# Outward shift of the neighbours and maximum shift of a host atom computed for point defects in crystals that contain tungsten

13 point defects in crystals that contain tungsten were calculated with PBE+D3(BJ) in VASP 6.6.1. The table gives their outward shift of the neighbours and maximum shift of a host atom.

```
crystal    crystal structure                                               defect  mean outward shift of neighbours (Å)  max. shift of a host atom (Å)
WTeS                   P-6m2                         Te vacancy, cell of 23 atoms                                  -0.1                           0.19
Ta2WMoSe8               Pmm2  Se vacancy (next to 2 Ta and 1 W), cell of 23 atoms                                  -0.1                           0.17
TaW3Se8                 Pmm2           Se vacancy (site 4 of 4), cell of 23 atoms                                  -0.1                           0.09
WMoTeS3                 P3m1                          W vacancy, cell of 23 atoms                                   0.0                           0.30
NbWS4                   Pmma                   W-on-Nb antisite, cell of 24 atoms                                   0.0                           0.04
WMoSeS3                 P3m1                   Mo-on-W antisite, cell of 24 atoms                                   0.0                           0.01
WMoS4                    R3m                   W-on-Mo antisite, cell of 24 atoms                                   0.0                           0.00
TaWMo2Se8               Pmm2     W-on-Mo antisite (site 2 of 2), cell of 24 atoms                                   0.0                           0.01
NbWMo2S8                Pmm2    Nb-on-Mo antisite (site 1 of 2), cell of 24 atoms                                   0.0                           0.03
TaWS4                  P-6m2                          W vacancy, cell of 23 atoms                                   0.0                           0.08
ZrWSeS3                 P3m1                          W vacancy, cell of 23 atoms                                   0.0                           0.14
TaWSeS3                 P3m1                  Se-on-Ta antisite, cell of 24 atoms                                   0.1                           0.13
W2Mo2Se7S               P3m1    Se-on-W antisite (next to 6 Se), cell of 36 atoms                                   0.1                           0.18
```

Of all entries, the W vacancy in WMoTeS3 reaches the largest maximum shift of a host atom (0.30 Å), while the W-on-Mo antisite in WMoS4 has the smallest (0.00 Å). Knowing the outward shift of the neighbours of an entry says little about its maximum shift of a host atom in this table.